Computed band gaps of crystals that contain chlorine

Using FLEUR MaX-R8.1 with LDA, the band gaps were calculated for 13 crystals that contain chlorine, and the table below presents them side by side. It should be kept in mind that the geometries come from a prior relaxation with PBE+D3(BJ). The mean atomic mass given in the table is not a result of the calculations but follows directly from the chemical formula.

```
crystal            band gap (eV)  mean atomic mass (u)
AlCuCl4 (P2/m)              1.64                  38.7
ScCuAsCl (R3m)              0.00                  54.7
InCuCl4 (P2/m)              0.41                  53.4
Cd2AsCl (P3m1)              0.00                  83.8
CuBiPCl (P3m1)              0.29                  84.7
SrHCl (P4/nmm)              3.70                  41.4
SnCl4 (P2/c)                2.12                  52.1
ZnCl2 (P4_2/nmc)            3.46                  45.4
MgCl2 (CdI2 type)           5.18                  31.7
CuAsPCl (P3m1)              0.23                  51.2
CuSbPCl (P3m1)              0.39                  62.9
YScCl6 (R3)                 3.76                  43.3
ZnCl2 (R-3m)                3.89                  45.4
```

No simple group trend appears in CuAsPCl 0.23 eV, CuSbPCl 0.39 eV, CuBiPCl 0.29 eV: as one element moves down its group, the band gap goes up at some steps and down at others. Crystals with a higher mean atomic mass tend to have a smaller band gap, although this is a tendency rather than a strict rule. ZnCl2 (R-3m) and AlCuCl4 run against this tendency. ZnCl2 (R-3m) has the higher mean atomic mass (45.4 u against 38.7 u), while its band gap of 3.89 eV is larger than the 1.64 eV of AlCuCl4. Grouping the table in two, the 6 crystals that contain copper reach a mean band gap of 0.49 eV, and the other crystals one of 3.16 eV.